Every value in the table below is a calculated one: VASP 6.6.1 was used with TPSS to obtain the mean nearest-neighbour distance and density of states near the Fermi level of 10 crystals that contain silver.

\begin{tabular}{lrrr}
\hline
crystal & structure & mean nearest-neighbour distance (Å) & DOS within 0.2 eV of the Fermi level (states/eV per atom) \\
\hline
TiAg & P4/nmm & 2.84 & 0.5 \\
LiGaAgPt & F-43m & 2.70 & 0.3 \\
LiAg & CsCl type & 2.71 & 0.3 \\
AgW & Cmmm & 2.69 & 0.7 \\
MgGaAgPt & F-43m & 2.76 & 0.3 \\
AgRe & Cmmm & 2.69 & 0.8 \\
Cu3Ag & Cu3Au type & 2.63 & 0.3 \\
AgSn2 & I4/mmm & 3.04 & 0.4 \\
Al3Ag & Cu3Au type & 2.86 & 0.3 \\
AlAg & WC type & 2.79 & 0.2 \\
\hline
\end{tabular}

There is no obvious tendency connecting mean nearest-neighbour distance and density of states near the Fermi level in this table, so one cannot be used to guess the other.